# Crystals of three elements, calculated band gaps

The following table contains calculated band gaps for 9 crystals of three elements. The calculations used PBEsol as implemented in PySCF 2.15.1. The structures used here had been relaxed previously with a separate method, HSE06. The mean atomic mass is not a result of the calculations. It follows from the chemical formula. Measured band gaps are usually larger than those calculated with PBEsol.

| crystal | structure | mean atomic mass (u) | band gap (eV) |
|---|---|---|---|
| AgGaS2 | P3m1 | 60 | 0.7 |
| LaNbS4 | C2/c | 60 | 0.4 |
| ZrSnO4 | P-4m2 | 46 | 2.0 |
| IrSbSe | P2_13 | 131 | 1.2 |
| RhSbSe | P2_13 | 101 | 0.8 |
| Ru4Si3Ge | R3 | 70 | 0.2 |
| AlAuS2 | P3m1 | 72 | 1.0 |
| RbKS | P4/nmm | 52 | 2.0 |
| SrHfO3 | I4/mcm | 63 | 4.0 |

The band gap does not vary in any consistent way with the mean atomic mass among these crystals. The band gap ranges from 0.2 eV for Ru4Si3Ge to 4.0 eV for SrHfO3.